Calculated Fermi velocity and density of states near the Fermi level for 14 crystals that contain zirconium follow. Method: PBE, program: CP2K 2026.2. The mass column is derived from the formula alone.

| crystal | mean Fermi velocity (×10⁵ m/s) | DOS within 0.2 eV of the Fermi level (states/eV per atom) | mean atomic mass (u) |
|---|---|---|---|
| ZrTaB2 (R-3m) | 6.90 | 0.4 | 73.45 |
| ZrN (zinc blende) | 6.60 | 0.4 | 52.62 |
| ZrNbGe2 (Immm) | 5.78 | 0.5 | 82.35 |
| ZrInAuPd (P4mm) | 5.31 | 0.4 | 127.36 |
| ZrHfCN (P3m1) | 5.19 | 0.3 | 73.93 |
| ZrAl (R-3m) | 4.14 | 0.9 | 59.10 |
| ZrHfSi2 (Pmmm) | 4.03 | 0.5 | 81.47 |
| ZrHfZn2 (P4mm) | 3.77 | 0.7 | 100.12 |
| ZrVSi2 (Pmmm) | 3.64 | 0.7 | 49.58 |
| ZrTiN2 (P-3m1) | 3.63 | 0.4 | 41.78 |
| Zr2NiPd (P4/mmm) | 3.47 | 1.2 | 86.89 |
| ZrTiC (R3m) | 3.17 | 0.6 | 50.37 |
| ZrNbCN (Pmm2) | 3.00 | 0.8 | 52.54 |
| YZr (WC type) | 2.55 | 1.5 | 90.06 |

In most pairs of crystals, the one with the higher Fermi velocity has the lower density of states near the Fermi level. ZrAl and ZrTiN2 break the pattern. Fermi velocity: 4.14 ×10⁵ m/s for ZrAl, 3.63 ×10⁵ m/s for ZrTiN2. Density of states near the Fermi level: 0.9 states/eV per atom for ZrAl, 0.4 states/eV per atom for ZrTiN2, so the density of states near the Fermi level of ZrAl is higher. The highest density of states near the Fermi level in the table belongs to YZr (1.5 states/eV per atom), the lowest to ZrHfCN (0.3 states/eV per atom). These calculations do not show whether every one of these crystals can be made. Some exist only on paper.